What we had here were 16 crystals with the hcp structure, and for each of them we calculated the lattice parameter a and density of states near the Fermi level with SCAN, using VASP 6.6.1.

| crystal | a (Å) | DOS within 0.2 eV of the Fermi level (states/eV per atom) |
|---|---|---|
| Tc | 2.73 | 0.955 |
| Ag | 2.89 | 0.272 |
| Ni | 2.43 | 1.073 |
| Cu | 2.51 | 0.308 |
| Lu | 3.48 | 1.560 |
| Al | 2.80 | 0.413 |
| Ru | 2.68 | 0.724 |
| Co | 2.45 | 0.787 |
| Y | 3.67 | 1.874 |
| Au | 2.84 | 0.285 |
| Sc | 3.34 | 1.929 |
| Cd | 2.96 | 0.207 |
| Zn | 2.58 | 0.173 |
| Mg | 3.18 | 0.393 |
| In | 3.41 | 0.453 |
| Rh | 2.69 | 1.521 |

Put side by side, lattice parameter a and density of states near the Fermi level showed no clear relation for these crystals. With almost equal lattice parameters a (2.68 Å for Ru, 2.69 Å for Rh), the two still differed clearly in density of states near the Fermi level, 0.724 states/eV per atom against 1.521 states/eV per atom. Of all the crystals, Y had the largest lattice parameter a, 3.67 Å, and Ni had the smallest lattice parameter a, 2.43 Å.